Calculations with HSE06 in VASP were carried out for 17 crystals that contain germanium, and the resulting band gaps are collected in the table. The structures used were not relaxed with the present method but had been relaxed earlier with PBE. The mean atomic mass in the table is not a result of the calculations but follows directly from the formula.

| crystal | mean atomic mass (u) | band gap (eV) |
|---|---|---|
| Mg4Si3GeN8 (P1) | 23 | 4.93 |
| Si5GeN8 (R-3m) | 23 | 3.67 |
| GeCO4 (C2) | 25 | 4.52 |
| Si3Ge3N8 (Pm) | 30 | 4.63 |
| TiGeO4 (F-43m) | 31 | 5.98 |
| Si2GeSnO8 (Pmmm) | 31 | 3.68 |
| Si11Ge (Pmm2) | 32 | 1.21 |
| TiGe2O6 (C2) | 32 | 5.79 |
| Mg4SiGe (P4/mmm) | 33 | 0.46 |
| Mg6SiGe2 (Immm) | 35 | 0.58 |
| Mg8Si2GeSn (I4/mmm) | 37 | 0.39 |
| Fe3GeS4O (P-6m2) | 43 | 0.00 |
| SiGe5P8 (Pm) | 46 | 0.22 |
| GeAs2S4 (Pnma) | 50 | 1.38 |
| Si3Ge5 (P3m1) | 56 | 0.85 |
| SiGe5 (P-62m) | 65 | 0.49 |
| SiGeSn2 (R3m) | 85 | 0.24 |

A higher mean atomic mass mostly goes together with a smaller band gap in this table. Exceptions exist, such as TiGe2O6 compared with Si5GeN8. The mean atomic mass of TiGe2O6 (32 u) is higher than that of Si5GeN8 (23 u), but its band gap (5.79 eV) is larger than 3.67 eV. The same is seen when GeAs2S4 is compared with Mg4SiGe. Although the mean atomic mass of GeAs2S4 is higher (50 u vs. 33 u), the band gap of GeAs2S4 is larger, at 1.38 eV compared with 0.46 eV for Mg4SiGe. Of all entries, TiGeO4 has the largest band gap, at 5.98 eV, while Fe3GeS4O has the smallest band gap, at 0.00 eV.

Calculations of this type do not establish that the crystals can be made, and a number of them exist only on paper.